## Table of effective electron mass and mean nearest-neighbour distance for crystals that contain aluminium

Listed below are the effective electron mass and mean nearest-neighbour distance of 16 crystals that contain aluminium. All values were obtained from PW91 calculations in SIESTA 5.4.2.

| crystal | structure | electron mass (mₑ) | mean nearest-neighbour distance (Å) |
|---|---|---|---|
| Al2In2AsP3 | Cm | 0.099 | 2.4680 |
| Al2GaInAsP3 | Cm | 0.106 | 2.4383 |
| AlGaInN3 | P3m1 | 0.119 | 1.9662 |
| YAl2InN4 | Cmmm | 0.138 | 2.2499 |
| AlGa2N3 | P3m1 | 0.194 | 1.9383 |
| Sr6AlInN6 | P-6 | 0.194 | 2.2598 |
| AlGaIn2O6 | P-6m2 | 0.210 | 1.9927 |
| AlInO3 | C2/m | 0.232 | 1.9511 |
| AlInO3 | Cm | 0.244 | 1.9229 |
| AlInO3 | R3m | 0.247 | 1.9644 |
| AlP | zinc blende | 0.325 | 2.3964 |
| Al3GaO6 | Cm | 0.340 | 1.8201 |
| AlInCu2O4 | P2/m | 0.504 | 1.9126 |
| Sc2AlGaO6 | R3 | 0.613 | 1.9554 |
| Li2Al3AuO6 | C2/m | 0.707 | 1.9018 |
| AlBN2 | Cm | 0.755 | 1.5996 |

In general, the mean nearest-neighbour distance is smaller where the effective electron mass is larger. Although the effective electron mass of AlP (0.325 mₑ) is larger than that of AlGa2N3 (0.194 mₑ), the mean nearest-neighbour distance of AlP (2.3964 Å) is larger than that of AlGa2N3 (1.9383 Å).